**How crystals of space group Cm that contain bromine compare in lattice parameter b and volume per atom**

Quantum ESPRESSO calculations at the PBEsol level supplied the lattice parameter b and volume per atom of the 8 crystals of space group Cm that contain bromine collected here.

| crystal | b (Å) | volume per atom (Å³) |
|---|---|---|
| Cs2IBrO6 | 6.458 | 19.64 |
| Li4Sb3Br3 | 7.004 | 27.83 |
| Na4Sb3Br3 | 7.430 | 33.34 |
| Cs2Ge2Br3Cl3 | 7.644 | 31.92 |
| TlGeI2Br | 8.126 | 38.70 |
| RbGeI2Br | 8.270 | 38.78 |
| CsGeI2Br | 8.271 | 39.13 |
| Rb4Sb3Br3 | 8.342 | 46.64 |

Cs2IBrO6 has the smallest volume per atom in the set, 19.64 Å³, while that of Rb4Sb3Br3 is the largest, at 46.64 Å³. Where the lattice parameter b is larger, the volume per atom is usually larger too. One pair that goes against it is Cs2Ge2Br3Cl3 and Na4Sb3Br3. Although Cs2Ge2Br3Cl3 has the larger lattice parameter b, 7.644 Å compared with 7.430 Å, its volume per atom of 31.92 Å³ is smaller than the 33.34 Å³ of Na4Sb3Br3.